## Crystals that contain vanadium: minimum direct gap, mean nearest-neighbour distance, formation energy and density

This table covers 10 crystals that contain vanadium. It shows minimum direct gap, mean nearest-neighbour distance, formation energy and density. These were computed with r2SCAN, using VASP.

```
crystal           minimum direct gap (eV)  mean nearest-neighbour distance (Å)  formation energy (eV/atom)  density (g/cm³)
Ta3VSe10 (Amm2)                     0.478                                 2.36                       -0.46             5.12
VTl3Se4 (I-43m)                     1.833                                 2.62                       -0.66             6.80
VInO4 (Cmcm)                        3.538                                 1.78                       -2.31             4.67
NbVAg2O6 (Fm-3m)                    0.608                                 2.06                       -1.90             6.60
VInO4 (Cmmm)                        0.910                                 1.91                       -2.13             5.64
NbVMoO8 (Cm)                        1.900                                 1.78                       -2.46             4.13
Rb2NbVO6 (Fm-3m)                    0.852                                 2.11                       -2.46             5.54
Li2NbVO6 (Fm-3m)                    0.880                                 2.03                       -2.49             3.81
NbVBi2O8 (I-4m2)                    3.027                                 1.88                       -2.19             6.35
MgV2O6 (C2/m)                       3.055                                 1.74                       -2.69             3.16
```

Sort the crystals by formation energy. The density then mostly rises along the list. So a higher formation energy tends to go with a higher density. The tendency does not hold for Ta3VSe10 and NbVBi2O8. The formation energy is -0.46 eV/atom for Ta3VSe10 and -2.19 eV/atom for NbVBi2O8. The density is 5.12 g/cm³ for Ta3VSe10 and 6.35 g/cm³ for NbVBi2O8, so lower for Ta3VSe10. The formation energy ranges from -2.69 eV/atom for MgV2O6 to -0.46 eV/atom for Ta3VSe10.